The densities of states near the Fermi level shown for the following 15 crystals of three elements were obtained by calculation, with PW91 as the method and GPAW as the code. The crystal structures had been relaxed with r2SCAN before these calculations. Unlike the other columns, the mean atomic mass is taken from the formula, not calculated.

| crystal | structure | DOS within 0.2 eV of the Fermi level (states/eV per atom) | mean atomic mass (u) |
|---|---|---|---|
| AuSn8Sb | C222 | 0.533 | 126.8 |
| Nb4CN2 | I4/mmm | 0.475 | 58.8 |
| PdPtSi2 | Pmn2_1 | 0.268 | 89.4 |
| ZrHfSi2 | Pmmm | 0.448 | 81.5 |
| ZrTaSi2 | Pmmm | 0.528 | 82.1 |
| Cu3AsSe4 | I-42m | 0.337 | 72.7 |
| Ta2Al5Pt | P4/mmm | 0.807 | 86.5 |
| ZrTiSi2 | Pmmm | 0.513 | 48.8 |
| ZrCuSi2 | P4/nmm | 0.390 | 52.7 |
| Ta2Al5Cu | P4/mmm | 0.514 | 70.0 |
| W4MoN5 | Cm | 0.533 | 90.1 |
| Ta4CN2 | I4/mmm | 0.422 | 109.1 |
| Ta3NbC4 | C2/m | 0.340 | 85.5 |
| PdPtSi2 | Pmc2_1 | 0.249 | 89.4 |
| ScCdGe | P6_3mc | 0.426 | 76.7 |

The density of states near the Fermi level is highest for Ta2Al5Pt and lowest for PdPtSi2 (Pmc2_1), with values of 0.807 states/eV per atom and 0.249 states/eV per atom. The density of states near the Fermi level does not follow the mean atomic mass in any clear way across this set. The mean atomic mass of PdPtSi2 (Pmn2_1), 89.4 u, is close to the 90.1 u of W4MoN5. Their values of the density of states near the Fermi level are well apart, 0.268 states/eV per atom and 0.533 states/eV per atom.